Mean nearest-neighbour distance, formation energy and density of crystals of three elements

Computed with PBEsol (VASP): mean nearest-neighbour distance, formation energy and density for 18 crystals of three elements. Mean atomic masses are from the formulas, not from the runs.

```
crystal      structure  mean atomic mass (u)  mean nearest-neighbour distance (Å)  formation energy (eV/atom)  density (g/cm³)
Al4CO4          Cmc2_1                    20                                1.806                      -2.332            2.718
BaCO3         P6_3/mmc                    39                                1.588                      -2.258            4.704
MnCrO4          P2_1/m                    28                                1.879                      -1.832            4.689
MgRe4O8           R-3m                    69                                2.077                      -1.420           10.333
Ag2WO4          spinel                    66                                1.983                      -1.214            7.737
Li2SO           P6_3mc                    15                                2.018                      -1.166            2.132
AlGa2N3         Cmc2_1                    35                                1.909                      -0.922            5.216
Ge2SnO3         I4/mmm                    52                                2.035                      -0.883            5.111
Zn3N2O8         P2_1/c                    27                                1.521                      -0.665            4.567
ScTaRu2        Heusler                   107                                2.724                      -0.589           11.426
WMo2N3            C2/m                    70                                2.157                      -0.563           11.728
Al2AsN            P3m1                    36                                2.050                      -0.539            3.726
Ni4SiGe            P-6                    56                                2.335                      -0.493            8.335
HfTa3Si4          Pmmm                   104                                2.598                      -0.357           10.967
ZrRu3N4           Cmmm                    56                                2.116                      -0.075            9.330
CrAgTe2          P-3m1                   104                                2.801                      -0.059            7.566
In2AsN            P3m1                    80                                2.290                       0.119            6.220
NiReP     half-Heusler                    92                                2.363                       0.530           11.272
```

The highest formation energy belongs to NiReP (0.530 eV/atom) and the lowest to Al4CO4 (-2.332 eV/atom). Crystals with a higher formation energy mostly have a larger mean nearest-neighbour distance too. Zn3N2O8 breaks the pattern relative to MgRe4O8, with a higher formation energy (-0.665 eV/atom vs -1.420 eV/atom) but a smaller mean nearest-neighbour distance (1.521 Å vs 2.077 Å). For the 8 entries that contain oxygen, the formation energy averages -1.471 eV/atom. The remaining ones average -0.295 eV/atom.